### Calculated distance to the site's neighbours and change in volume per atom for point defects in crystals that contain indium

Below, the distance to the site's neighbours and change in volume per atom are listed for 13 point defects in crystals that contain indium. These values were obtained from calculations with PET-OMAD-S in UPET.

| crystal | crystal structure | defect | mean distance to neighbours (Å) | change in volume (%) |
|---|---|---|---|---|
| InCuSe2 | I-42d | 25% Sb | 2.76 | 2.3 |
| Sc3AlIn2N6 | C2/m | 16.7% C | 2.25 | 2.1 |
| LiInSn | half-Heusler | Pb-doped, cell of 24 atoms | 2.99 | 1.7 |
| Ga2InN3 | I-4m2 | Sn-doped, +2% biaxial strain in the (001) plane, cell of 30 atoms | 2.09 | 1.6 |
| Al2GaInP4 | Pm | 12.5% Ge | 2.46 | 1.6 |
| AlGaInN3 | P3m1 | 25% Ge | 1.95 | 0.5 |
| In6SbP5 | Cm | Si-doped, cell of 36 atoms | 2.55 | 0.4 |
| InCuO2 | R-3m | 14.3% Sn | 2.10 | 0.0 |
| GaInAsP | R3m | Al-doped, cell of 28 atoms | 2.45 | 0.0 |
| Y2ScInN4 | C2/m | Mg-doped, cell of 32 atoms | 2.36 | −0.6 |
| CaIn2 | P6_3/mmc | 6.25% Ga, −2.4% biaxial strain in the (0001) plane | 2.93 | −0.6 |
| In3Sb2As | P-3m1 | Ge-doped, cell of 24 atoms | 2.85 | −0.6 |
| In3As2P | Imm2 | 16.7% Ge | 2.44 | −2.6 |

The change in volume per atom is largest for InCuSe2 with 25% Sb (2.3 %) and smallest for In3As2P with 16.7% Ge (−2.6 %). No clear tendency is found when the distance to the site's neighbours is compared with the change in volume per atom in this set. The 3 crystals that contain arsenic have a mean change in volume per atom of −1.1 %, and the others one of 0.9 %.